### Table of band gap and ionisation energy for films that contain hydrogen

For 11 films that contain hydrogen, the table gives the band gap and ionisation energy as calculated with PBEsol in GPAW.

| crystal | crystal structure | film | band gap (eV) | ionisation energy (eV) |
|---|---|---|---|---|
| K4NiPtH4(110) | P4/mmm | 8.5 Å | 0.2 | 2.42 |
| KH(110) | rock salt | 4.0 Å | 2.6 | 3.49 |
| SrH2(001) | – | 14 Å, H at the surface | 2.9 | 4.19 |
| Ba2HF3(11-20) | R3m | 4.4 Å | 3.5 | 4.28 |
| CaHF(110) | half-Heusler | 9.5 Å | 3.9 | 4.77 |
| Na2HCl(11-20) | – | 7 Å, Cl at the surface | 3.3 | 4.78 |
| YHSe(11-20) | P-6m2 | 7.6 Å | 1.7 | 4.93 |
| NaHS(100) | P2_1/m | 11.3 Å | 3.0 | 4.98 |
| SrHBr(100) | P4/nmm | 6.3 Å | 3.6 | 5.12 |
| NaBH4(001) | P4_2/nmc | 14.5 Å | 5.8 | 6.71 |
| Cs3H3Cl2F4(100) | – | 9 Å, Cl at the surface | 4.9 | 6.92 |

In most cases, a crystal with a higher ionisation energy also has a larger band gap. The tendency does not hold for YHSe(11-20) and Ba2HF3(11-20): YHSe(11-20) has the higher ionisation energy, 4.93 eV against 4.28 eV, but a smaller band gap, 1.7 eV against 3.5 eV. The band gap ranges from 0.2 eV for K4NiPtH4(110) to 5.8 eV for NaBH4(001).